Calculated maximum gap near the Fermi level and maximum atomic spin moment: point defects in crystals that contain silicon

What the table holds is the maximum gap near the Fermi level and maximum atomic spin moment of 8 point defects in crystals that contain silicon, and every value comes from an mBJ calculation run in VASP. Before any of these calculations, the crystal structures had been relaxed with PBEsol, which is another method.

<table>
<tr><th>crystal</th><th>crystal structure</th><th>defect</th><th>max. gap near the Fermi level (eV)</th><th>max. spin moment of an atom (μB)</th></tr>
<tr><td>SiC</td><td>wurtzite</td><td>In-doped, cell of 36 atoms</td><td>2.850</td><td>0.1</td></tr>
<tr><td>Si2GeN4</td><td>P2_1/m</td><td>Se-doped, cell of 28 atoms</td><td>1.565</td><td>0.3</td></tr>
<tr><td>SiO2</td><td>rutile</td><td>Si vacancy, cell of 47 atoms</td><td>5.745</td><td>0.7</td></tr>
<tr><td>Si3Ge3N8</td><td>R-3m</td><td>12.5% C</td><td>1.337</td><td>0.4</td></tr>
<tr><td>SnSiO4</td><td>Cmmm</td><td>Si vacancy, +1.5% biaxial strain in the (010) plane, cell of 23 atoms</td><td>1.897</td><td>0.6</td></tr>
<tr><td>Ge2SiN4</td><td>Cc</td><td>In-doped, cell of 28 atoms</td><td>2.877</td><td>0.5</td></tr>
<tr><td>ZrHfSi2O8</td><td>I-4m2</td><td>16.7% Ga</td><td>5.446</td><td>0.2</td></tr>
<tr><td>Si3N4</td><td>P31c</td><td>N vacancy (site 4 of 4), cell of 27 atoms</td><td>3.381</td><td>0.1</td></tr>
</table>

There is no obvious connection in this table between the maximum gap near the Fermi level of a crystal and its maximum atomic spin moment. In maximum gap near the Fermi level, In-doped SiC and In-doped Ge2SiN4 are almost level, 2.850 eV against 2.877 eV. In maximum atomic spin moment they are clearly apart, 0.1 μB against 0.5 μB. Averaging the maximum gap near the Fermi level over the 3 crystals that contain oxygen gives 4.363 eV. Over the others it gives 2.402 eV. If we look down the maximum gap near the Fermi level column, the Si vacancy in SiO2 has the largest maximum gap near the Fermi level, 5.745 eV, while Si3Ge3N8 with 12.5% C has the smallest maximum gap near the Fermi level, 1.337 eV.